Computed substitution energy and change in volume per atom for a set of point defects in crystals that contain sulfur

For 10 point defects in crystals that contain sulfur, the substitution energy and change in volume per atom were calculated with PET-OMAD-S, using UPET 0.3.1. The results are gathered in the table below.

```
crystal      crystal structure                      defect  substitution energy (eV)  change in volume (%)
Cd2SnSeS2                 I4mm  Ga-doped, cell of 30 atoms                     0.002                 -1.74
MgZn2CdS4                 P3m1  Al-doped, cell of 32 atoms                    -0.628                 -1.27
Cd4Te2SeS                  R3m  Ga-doped, cell of 32 atoms                     0.564                 -0.70
TiS                    WC type   P-doped, cell of 54 atoms                     0.772                  0.17
Zn5CdS6                   P3m1  As-doped, cell of 36 atoms                     2.185                  0.79
MgCu2SiS4               Pmn2_1  Ge-doped, cell of 32 atoms                     0.915                  0.87
SrPb3Se2S2                R-3m  Ba-doped, cell of 32 atoms                     0.208                  1.13
CuS2                      Pa-3  Se-doped, cell of 24 atoms                     0.230                  1.22
Cu3AsS4                  I-42m  Bi-doped, cell of 32 atoms                     0.166                  2.67
Ta2Ag2Te3S3               Amm2  Pb-doped, cell of 30 atoms                     0.101                  2.77
```

Among the crystals in the table, Pb-doped Ta2Ag2Te3S3 has the largest change in volume per atom (2.77 %), and Ga-doped Cd2SnSeS2 has the smallest change in volume per atom (-1.74 %). No clear connection between the change in volume per atom and the substitution energy can be seen among the crystals listed. The mean change in volume per atom is -0.73 % for the 4 crystals that contain cadmium, and 1.47 % for those that do not. Here we consider neutral defects only, and the energies assume that atoms are exchanged with the pure elements.